# Computed density of states near the Fermi level and work function of selected films that contain silicon

Listed are 12 films that contain silicon with their density of states near the Fermi level and work function, as calculated by PBEsol in Quantum ESPRESSO.

| crystal | crystal structure | film | DOS within 0.2 eV of the Fermi level (states/eV per atom) | work function (eV) |
|---|---|---|---|---|
| Ni3PdSi4(001) | – | 11 Å, Pd at the surface | 0.335 | 4.587 |
| SiSn(11-20) | NiAs type | 3.8 Å | 0.626 | 4.798 |
| TiSiSn(001) | – | 7 Å, Sn at the surface | 0.581 | 4.136 |
| Ni7RuSi4(100) | C2/m | 15.2 Å | 0.544 | 4.473 |
| PtSi(010) | Pnma | 10.8 Å | 0.320 | 4.990 |
| Ni2SiGe(010) | Pmn2_1 | 15.7 Å | 0.424 | 4.688 |
| Ni2Pd2Si3Sn(010) | – | 11 Å, Sn at the surface | 0.388 | 4.495 |
| LaSi(010) | Pnma | 5.9 Å | 1.068 | 3.078 |
| CoNiSi(100) | Pnma | 4.9 Å | 1.117 | 4.456 |
| NiPdSi2(010) | P2_1/m | 10.2 Å | 0.375 | 4.836 |
| Si2GeSnC2(11-20) | P3m1 | 5.2 Å | 0.310 | 4.721 |
| Ba3Y2Si10(11-20) | – | 10 Å, Y at the surface | 0.444 | 4.344 |

Of the crystals listed, PtSi(010) has the largest work function, at 4.990 eV, and LaSi(010) the smallest, at 3.078 eV. The work function and the density of states near the Fermi level tend to move in opposite directions, a larger work function usually being accompanied by a lower density of states near the Fermi level. One departure from this is found for SiSn(11-20) compared with Ni2Pd2Si3Sn(010). The work function is larger for SiSn(11-20) (4.798 eV against 4.495 eV), but the density of states near the Fermi level is higher (0.626 states/eV per atom against 0.388 states/eV per atom).